For 15 crystals that contain magnesium, the table lists c-axis lattice thermal conductivity at 300 K and formation energy as calculated at the r2SCAN level in VASP.

```
crystal   structure  c-axis lattice thermal conductivity at 300 K (W/(m K))  formation energy (eV/atom)
MgCd2Te3       P3m1                                                     4.7                     -0.7271
NaMgSb       P4/nmm                                                     1.4                     -0.6553
MgHgTe2        P3m1                                                     1.6                     -0.6128
CsMg4P3      P4/mmm                                                     1.2                     -0.8129
Ca2MgS3       P-3m1                                                    10.6                     -2.1723
RbMgSb       P4/nmm                                                     1.4                     -0.7306
MgZn2O3       P-3m1                                                     7.8                     -2.0524
Mg3Zn2O5       R-3m                                                     7.1                     -2.4480
CsMgSb       P4/nmm                                                     0.8                     -0.7386
Mg2TeSe        P3m1                                                    10.9                     -1.2397
NaMgP        P4/nmm                                                     1.9                     -0.7678
MgCdTe2       I-42d                                                     5.2                     -0.8092
Ca2MgTe3      P-3m1                                                     3.7                     -1.5934
KMgSb        P4/nmm                                                     1.6                     -0.7407
MgAl2Se4      I-42m                                                     7.8                     -1.1517
```

The c-axis lattice thermal conductivity at 300 K is highest for Mg2TeSe and lowest for CsMgSb. On the whole, the c-axis lattice thermal conductivity at 300 K falls as the formation energy rises, though not for every pair. MgCd2Te3 and CsMg4P3 go against this: MgCd2Te3 has the higher formation energy of the two (-0.7271 eV/atom against -0.8129 eV/atom), yet its c-axis lattice thermal conductivity at 300 K is higher (4.7 W/(m K) against 1.2 W/(m K)). Replacing one element by the next in its group does not shift the c-axis lattice thermal conductivity at 300 K consistently (NaMgSb 1.4 W/(m K), KMgSb 1.6 W/(m K), RbMgSb 1.4 W/(m K), CsMgSb 0.8 W/(m K)). The 4 crystals that contain antimony have a mean c-axis lattice thermal conductivity at 300 K of 1.3 W/(m K), against 5.7 W/(m K) for the others.